The table below lists the distance to the site's neighbours and change in volume per atom of 12 chlorine-doped crystals. All values were calculated with r2SCAN+rVV10 in the unnamed plane-wave code.

| crystal | crystal structure | defect | mean distance to neighbours (Å) | change in volume (%) |
|---|---|---|---|---|
| Ge4Sb2Te7 | R-3m | Cl-doped, cell of 52 atoms | 3.0499 | −0.130 |
| GeBi4Te7 | P-3m1 | Cl-doped, cell of 36 atoms | 3.0005 | −0.106 |
| RuS2 | Pa-3 | Cl-doped, cell of 48 atoms | 2.4343 | 0.416 |
| TaWO4 | P-42_1m | Cl-doped, cell of 24 atoms | 2.4051 | 3.726 |
| Mo4Te5S3 | Cm | Cl-doped, cell of 24 atoms | 2.5273 | 0.480 |
| Mg3Pb4Se4S3 | R3m | Cl-doped, cell of 42 atoms | 2.9988 | −0.401 |
| ZrHfC2 | R-3m | Cl-doped, cell of 64 atoms | 2.5154 | 1.280 |
| ZnAlNO | Pmc2_1 | Cl-doped, cell of 32 atoms | 2.3122 | 5.032 |
| BaSrTi2O6 | R3m | Cl-doped, cell of 30 atoms | 2.4408 | 3.760 |
| CaF2 | fluorite | Cl-doped, cell of 48 atoms | 2.5913 | 2.888 |
| ReWTeS3 | P2_1/m | Cl-doped, cell of 24 atoms | 2.7782 | −0.067 |
| InAs | zinc blende | Cl-doped, cell of 32 atoms | 2.8350 | 2.422 |

The crystal with the largest change in volume per atom is Cl-doped ZnAlNO (5.032 %), and the one with the smallest change in volume per atom is Cl-doped Mg3Pb4Se4S3 (−0.401 %). In this table, a larger change in volume per atom mostly comes with a smaller distance to the site's neighbours. We should read this as a tendency, since not every pair of crystals follows it.

Cl-doped CaF2 does not follow this pattern. Its change in volume per atom of 2.888 % is larger than the 0.416 % of Cl-doped RuS2, yet its distance to the site's neighbours, 2.5913 Å, is larger than that of Cl-doped RuS2 (2.4343 Å). On average, the change in volume per atom is 4.173 % for the 3 crystals that contain oxygen and 0.754 % for all the others.